# Table of density and volume per atom for crystals that contain oxygen

The 14 crystals that contain oxygen below are listed with their density and volume per atom, computed by PBE in the unnamed plane-wave code. Mean atomic masses are derived from the formulas, not from the calculations. PBE usually gives volumes slightly larger than measured, and so densities slightly too low.

```
crystal     structure  mean atomic mass (u)  density (g/cm³)  volume per atom (Å³)
Ga2O3            C2/m                  37.5              5.7                  11.0
Sn3O2            R-3m                  77.6              6.9                  18.7
Zn2BeO3        I4/mmm                  31.3              4.1                  12.6
Sr4O3          P6/mmm                  56.9              2.4                  39.5
CuO       zinc blende                  39.8              5.7                  11.6
AlO2           P4/mmm                  19.7              3.5                   9.3
TeO4           P6/mmm                  38.3              5.1                  12.6
Mg3Zn2O5         Immm                  28.4              4.8                   9.8
Hf2O             Pbcn                 124.3             13.3                  15.5
ZnBe2O3        Cmc2_1                  21.9              4.3                   8.4
NaTaO          P4/mmm                  73.3              8.4                  14.4
SnO2         P4_2/mnm                  50.2              6.6                  12.6
In2O3            Ia-3                  55.5              6.8                  13.6
SnO2          P-42_1m                  50.2              6.6                  12.6
```

Hf2O has the highest density in the table, 13.3 g/cm³. The lowest is that of Sr4O3, 2.4 g/cm³. Crystals with a higher density tend to have a higher mean atomic mass. The trend does not hold for Ga2O3 relative to Sr4O3: density 5.7 g/cm³ against 2.4 g/cm³, mean atomic mass 37.5 u against 56.9 u. The crystal with the higher density thus has the lower mean atomic mass. Although its atoms are heavier, Sr4O3 is less dense than Ga2O3. The reason is the volume per atom, which is 39.5 Å³ for Sr4O3 and 11.0 Å³ for Ga2O3.